Below are the density and volume per atom of 16 crystals of three elements. Each value comes from a MACE-MPA-0 calculation carried out in MACE.

| crystal | structure | density (g/cm³) | volume per atom (Å³) |
|---|---|---|---|
| ZnGeN2 | R-3m | 6.83 | 10.1 |
| Sc3AlN4 | P2/c | 4.20 | 10.8 |
| NdNiO3 | cubic perovskite | 7.36 | 11.3 |
| CdTiO3 | Pnma | 6.09 | 11.4 |
| AlIn4N5 | R-3m | 7.66 | 12.1 |
| MgZn3O4 | P-4m2 | 4.77 | 12.4 |
| Si6SnC5 | Pmm2 | 3.89 | 12.4 |
| Ti3Al3C4 | P3m1 | 3.63 | 12.5 |
| YTaO4 | C2/c | 7.30 | 12.7 |
| Al7NiCu4 | Pmmm | 4.40 | 15.8 |
| Zn3TeO2 | Imm2 | 6.01 | 16.4 |
| AlMo4S8 | F-43m | 4.70 | 18.1 |
| Si2Ge5C | P3m1 | 4.52 | 19.8 |
| NdBrO | Cmme | 6.40 | 20.8 |
| Si9Ge2Sn | P31m | 3.25 | 22.0 |
| LaGaGe | I-4m2 | 6.61 | 23.6 |

The volume per atom does not follow the density in any clear way here. We use the relation that density equals the mean atomic mass divided by the volume per atom. If the mass is given in u and the volume in Å³, a factor of 1.6605 converts the quotient to g/cm³. Averaged over the 3 crystals that contain nitrogen, the volume per atom comes to 11.0 Å³. For the remaining crystals the mean is 16.1 Å³. For MgZn3O4 and AlMo4S8, the densities nearly agree at 4.77 g/cm³ and 4.70 g/cm³, while the volumes per atom, 12.4 Å³ and 18.1 Å³, are clearly apart.